**Calculated Fermi velocity and formation energy for crystals of space group P4/mmm that contain silver**

The Fermi velocity and formation energy of 9 crystals of space group P4/mmm that contain silver were computed at the r2SCAN level with the unnamed plane-wave code. The table below collects the results.

```
crystal	mean Fermi velocity (×10⁵ m/s)	formation energy (eV/atom)
Co2AgW	2.12	0.6532
TaNbAg2	5.01	0.3517
NiAg	3.35	0.3465
TaCo2Ag	4.18	0.2458
InAg2Ge	11.02	0.1554
ZnAg	15.14	-0.0289
AgAu2Sn	10.42	-0.0403
SrZn2Ag	5.65	-0.0546
ZnAgPt2	10.02	-0.3383
```

Crystals with a higher formation energy mostly had a lower Fermi velocity. InAg2Ge and SrZn2Ag did not follow this tendency. InAg2Ge had the higher formation energy of the two (0.1554 eV/atom against -0.0546 eV/atom), but its Fermi velocity of 11.02 ×10⁵ m/s was higher than the 5.65 ×10⁵ m/s of SrZn2Ag.